Computed values of effective electron mass and band gap for crystals that contain lead

The table below contains 13 crystals that contain lead, together with their effective electron mass and band gap as calculated in GPAW with PBEsol.

```
crystal           structure  electron mass (mₑ)  band gap (eV)
BaSr2PbHF7               Pm                 1.0            3.8
CaHf2PbO6               R3m                 0.4            3.6
Ti3WPb3O12               R3                 3.2            3.3
SrHf2PbO6             Fm-3m                 0.4            3.1
Ba2ZrHf2TiPb2O12       Fmmm                 0.8            2.8
CsPbBr3                Pnma                 0.7            2.7
Ba2HfPbO6             Fm-3m                 0.3            2.4
SiGe2PbN4O2              P1                 0.4            1.6
Ba3Pb3P4S16            C2/m                 0.6            1.6
Ta2Sn2Pb4O13           Imm2                 0.3            1.4
CsNaPb2I6            P4/mmm                 0.2            1.2
Cs3Sn2PbBr9           P-3m1                 0.1            0.5
Ca2MnPbO6              I4/m                 0.4            0.5
```

Among these crystals, the effective electron mass of Ti3WPb3O12 is the largest, at 3.2 mₑ. That of Cs3Sn2PbBr9 is the smallest, at 0.1 mₑ. As a general tendency, the band gap is larger where the effective electron mass is larger. The tendency does not hold for every pair. For CsPbBr3, the effective electron mass is larger than for CaHf2PbO6 (0.7 mₑ and 0.4 mₑ), but the band gap is smaller (2.7 eV and 3.6 eV). Similarly, Ca2MnPbO6 and Ba2HfPbO6 do not conform. The effective electron mass of Ca2MnPbO6, 0.4 mₑ, is larger than the 0.3 mₑ of Ba2HfPbO6. Even so, the band gap of Ca2MnPbO6 (0.5 eV) is smaller than that of Ba2HfPbO6 (2.4 eV). With PBEsol, calculated band gaps are generally smaller than the measured ones.